Formation energies of crystals of space group P-6m2

Using the unnamed code with PBEsol, I obtained formation energies for 13 crystals of space group P-6m2. These are listed in the table. The mean atomic mass is not a result of the calculations. It follows directly from the formula.

<table>
<tr><th>crystal</th><th>mean atomic mass (u)</th><th>formation energy (eV/atom)</th></tr>
<tr><td>TaNbPb2S4</td><td>102.06</td><td>-0.9752</td></tr>
<tr><td>Li2TaNbP2Cl2</td><td>52.57</td><td>-0.6662</td></tr>
<tr><td>AlInSn4O2</td><td>81.08</td><td>-0.4110</td></tr>
<tr><td>ZrRu6Si3Ge3</td><td>76.91</td><td>-0.3198</td></tr>
<tr><td>Ti2Co2SiGe</td><td>52.39</td><td>-0.3042</td></tr>
<tr><td>TaW2C3</td><td>97.44</td><td>-0.2558</td></tr>
<tr><td>Mn2TeSe</td><td>79.11</td><td>-0.1851</td></tr>
<tr><td>Re3N</td><td>143.16</td><td>-0.1420</td></tr>
<tr><td>Zn2AsI</td><td>83.15</td><td>-0.1344</td></tr>
<tr><td>TlBiS2</td><td>119.37</td><td>-0.1187</td></tr>
<tr><td>Au2PdPt</td><td>173.86</td><td>0.0080</td></tr>
<tr><td>InAsS2</td><td>63.47</td><td>0.0303</td></tr>
<tr><td>Be3Ga</td><td>24.19</td><td>0.3419</td></tr>
</table>

The highest formation energy in the table belongs to Be3Ga (0.3419 eV/atom), the lowest to TaNbPb2S4 (-0.9752 eV/atom). I see no clear relation between the formation energy and the mean atomic mass in this table. Averaged over the 3 crystals that contain tantalum, the formation energy is -0.6324 eV/atom, against -0.1235 eV/atom for the remaining ones.